Chlorine-doped crystals and their calculated change in volume per atom, distance to the site's neighbours and substitution energy

The following table covers 9 chlorine-doped crystals. Their change in volume per atom, distance to the site's neighbours and substitution energy are not measured values but results of r2SCAN calculations that I carried out with VASP.

```
crystal,crystal structure,defect,change in volume (%),mean distance to neighbours (Å),substitution energy (eV)
Al2O3,R-3c,"Cl-doped, cell of 40 atoms",5.710,2.22,10.55
Ta2NbN3,Amm2,"Cl-doped, cell of 30 atoms",2.882,2.36,5.58
GeSn3O8,Immm,"Cl-doped, cell of 24 atoms",7.840,2.40,4.36
ReO3,ReO3 type,"Cl-doped, cell of 32 atoms",-0.438,2.32,2.59
TiMoP2,Imm2,"Cl-doped, cell of 36 atoms",0.383,2.54,1.80
Mg6TeSe3S2,P3m1,"Cl-doped, cell of 48 atoms",0.279,2.66,1.55
CuAgS,Pnma,"Cl-doped, cell of 24 atoms",2.524,2.75,0.52
LaTe,rock salt,"Cl-doped, cell of 32 atoms",-1.372,3.17,0.47
Zr2Sn2Se3S5,Cm,"Cl-doped, cell of 24 atoms",1.594,2.80,-0.94
```

Where one crystal has a higher substitution energy than another, its distance to the site's neighbours is in most cases smaller. Cl-doped Ta2NbN3 does not fit this tendency: its substitution energy is higher than that of Cl-doped ReO3 (5.58 eV against 2.59 eV), yet its distance to the site's neighbours is larger (2.36 Å against 2.32 Å).

All defects considered here are neutral. Their energies are given for atoms exchanged with the pure elements.